Below are the band gap, elastic constant C33 and elastic constant C11 of 10 crystals of space group P3m1, obtained from PBEsol calculations in VASP 6.6.1. Band gaps calculated with PBEsol are usually smaller than measured ones.

| crystal | band gap (eV) | C33 (GPa) | C11 (GPa) |
|---|---|---|---|
| GaB2As3 | 0.0 | 255 | 197.60 |
| SrMg2AsP | 1.3 | 95 | 107.82 |
| Mg2HgS3 | 1.1 | 90 | 88.33 |
| Mg3SbP | 0.6 | 87 | 80.96 |
| CaMgTe2 | 2.3 | 44 | 36.98 |
| Al2InPN2 | 0.0 | 258 | 189.04 |
| ZnHg3Se2S2 | 0.0 | 103 | 73.13 |
| CsTiTlBr6 | 1.5 | 13 | 25.92 |
| ZnHg2Te3 | 0.0 | 77 | 68.01 |
| AlGa5As2N4 | 0.0 | 236 | 189.45 |

Crystals with a larger band gap tend to have a lower elastic constant C33. The trend does not hold for SrMg2AsP relative to ZnHg2Te3. The band gap is larger for SrMg2AsP (1.3 eV) than for ZnHg2Te3 (0.0 eV), while the elastic constant C33 is higher for SrMg2AsP (95 GPa) than for ZnHg2Te3 (77 GPa). A mean band gap of 1.3 eV is found for the 4 crystals that contain magnesium, compared with 0.2 eV for all others.